## Table of elastic constant C11, mean nearest-neighbour distance and bulk modulus for crystals that contain lead

Here are 14 crystals that contain lead. For each one we give the elastic constant C11, mean nearest-neighbour distance and bulk modulus, calculated with PBEsol in the unnamed plane-wave code. Some of these crystals exist only on paper. Calculations of this kind cannot show which of them can be made.

```
crystal      structure  C11 (GPa)  mean nearest-neighbour distance (Å)  bulk modulus (GPa)
Nb3SnPb2O9       P-3m1        246                                 2.18               195.5
Ba2Ti3PbO9       P-3m1        335                                 2.14               183.5
TaFePb2O6       P4/mmm        322                                 2.10               139.0
Li2WPbO6          P4/m        190                                 2.02               130.5
CdPbO3             R-3        217                                 2.17               124.6
HfTiPb2O6         P4mm        260                                 2.04               123.7
CaPbO3             R-3        201                                 2.18               112.8
WPbO4           I4_1/a        114                                 1.92                74.6
CdPb2SeS2        P-3m1         93                                 2.86                64.5
Si3Ge6SnPb2       P31m         99                                 2.51                57.6
La5Pb3Br      P6_3/mcm        110                                 3.24                54.6
MgBePb2As4         I-4         69                                 2.41                52.2
Pb3Te2S         I4/mmm         82                                 3.03                47.6
Sn4Pb            I-4m2         64                                 2.86                38.1
```

Crystals with a higher bulk modulus tend to have a higher elastic constant C11 as well. Compare Nb3SnPb2O9 with TaFePb2O6. The bulk modulus is 195.5 GPa for Nb3SnPb2O9 and 139.0 GPa for TaFePb2O6. By the tendency, you would expect the opposite of what we find: the elastic constant C11 of Nb3SnPb2O9 is lower, 246 GPa against 322 GPa.